Below are calculated values of the volume per atom, lattice parameter b and lattice parameter c for 6 crystals of space group Pmmn that contain nitrogen. The method is LDA, and the program is SIESTA.

| crystal | volume per atom (Å³) | b (Å) | c (Å) |
|---|---|---|---|
| ZrTiN2 | 10.5 | 4.40 | 6.1817 |
| ZrSiN2 | 9.7 | 4.41 | 6.3527 |
| ZrHfN2 | 11.4 | 4.51 | 6.3792 |
| Zr2CN | 12.1 | 4.59 | 6.5086 |
| ZrBrN | 20.3 | 4.08 | 8.3815 |
| ZrIN | 23.0 | 4.07 | 9.1546 |

The volume per atom of ZrIN is 23.0 Å³, the largest in the table. The volume per atom of ZrSiN2 is 9.7 Å³, the smallest. The table shows a link between the two properties. A larger lattice parameter c mostly comes with a larger volume per atom. Compare ZrSiN2 with ZrTiN2. The lattice parameter c is larger for ZrSiN2 (6.3527 Å) than for ZrTiN2 (6.1817 Å). Still, the volume per atom of ZrSiN2 is smaller, at 9.7 Å³ against 10.5 Å³. Densities from LDA are usually slightly too high. This is because the volumes are slightly smaller than measured.